The values of product of resistivity and mean free path and mean nearest-neighbour distance in this table are calculated, not measured. They come from LDA runs in VASP 6.6.1 for 8 crystals that contain magnesium.

```
crystal	structure	resistivity × mean free path (×10⁻¹⁶ Ω m²)	mean nearest-neighbour distance (Å)
LaMg	CsCl type	13.337	3.341
YMg	CsCl type	12.000	3.211
MgSc	CsCl type	9.750	3.044
Mg2Sb	antifluorite	9.227	2.940
Mg2Cd	antifluorite	9.727	2.845
Mg2Zn	antifluorite	8.955	2.729
MgRh	CsCl type	7.615	2.643
MgB2	P6/mmm	8.784	1.991
```

LaMg has the largest product of resistivity and mean free path in the table, at 13.337 ×10⁻¹⁶ Ω m². MgRh has the smallest, at 7.615 ×10⁻¹⁶ Ω m². Where the mean nearest-neighbour distance is larger, the product of resistivity and mean free path is mostly larger too. Mg2Sb and Mg2Cd do not fit the tendency. The mean nearest-neighbour distance is 2.940 Å for Mg2Sb and 2.845 Å for Mg2Cd. The product of resistivity and mean free path is 9.227 ×10⁻¹⁶ Ω m² for Mg2Sb and 9.727 ×10⁻¹⁶ Ω m² for Mg2Cd, so the product of resistivity and mean free path of Mg2Sb is smaller.